Lattice parameter a and effective electron mass of crystals with the cubic perovskite structure

We report here the lattice parameter a and effective electron mass of 10 crystals with the cubic perovskite structure, as calculated at the PBEsol level in VASP.

\begin{tabular}{lrr}
\hline
crystal & a (Å) & electron mass (mₑ) \\
\hline
LiCdF3 & 4.3541 & 0.49 \\
CsSnF3 & 4.7103 & 0.33 \\
LiZnF3 & 3.9724 & 0.50 \\
KNiF3 & 4.0000 & 2.19 \\
CsSrF3 & 4.7444 & 0.46 \\
KPbCl3 & 5.5936 & 0.25 \\
KCdF3 & 4.3970 & 0.45 \\
NaCdF3 & 4.3672 & 0.46 \\
RbCdF3 & 4.4220 & 0.42 \\
CsCdF3 & 4.4710 & 0.40 \\
\hline
\end{tabular}

A larger lattice parameter a is, on the whole, accompanied by a smaller effective electron mass. CsSrF3 and RbCdF3 depart from this pattern: with 4.7444 Å against 4.4220 Å, CsSrF3 has the larger lattice parameter a, yet its effective electron mass of 0.46 mₑ is larger than the 0.42 mₑ found for RbCdF3.

The lattice parameter a of LiZnF3 (3.9724 Å) is close to that of KNiF3 (4.0000 Å), whereas their effective electron masses differ appreciably (0.50 mₑ and 2.19 mₑ). Of the crystals in the table, 3 contain potassium. Their mean effective electron mass is 0.96 mₑ, whereas the remaining crystals average 0.44 mₑ. In the series LiCdF3 0.49 mₑ, NaCdF3 0.46 mₑ, KCdF3 0.45 mₑ, RbCdF3 0.42 mₑ, CsCdF3 0.40 mₑ, in which a single element is replaced by the next one down its group, the effective electron mass decreases at each step.